# Table of band gaps for crystals of space group P4mm

We look at 7 crystals of space group P4mm in this table. The band gaps were calculated with PBEsol, using FLEUR. The crystal structures were relaxed beforehand with a different method, rev-vdW-DF2. The column for mean atomic mass needs no calculation. The formula gives it directly. Measured band gaps are usually larger than those calculated with PBEsol.

```
crystal	band gap (eV)	mean atomic mass (u)
CdSnTe2	0.00	121.6
SnPbO2	0.64	89.5
CdSnS2	0.00	73.8
BaSnO2	0.81	72.0
CdSnSe2	0.00	97.3
SrSnO2	1.06	59.6
CdSnO2	0.60	65.8
```

In most cases a higher mean atomic mass goes with a smaller band gap. The tendency does not always hold. For SnPbO2 the mean atomic mass is 89.5 u, for CdSnS2 it is 73.8 u. The band gap of SnPbO2 is 0.64 eV, which is larger than the 0.00 eV of CdSnS2.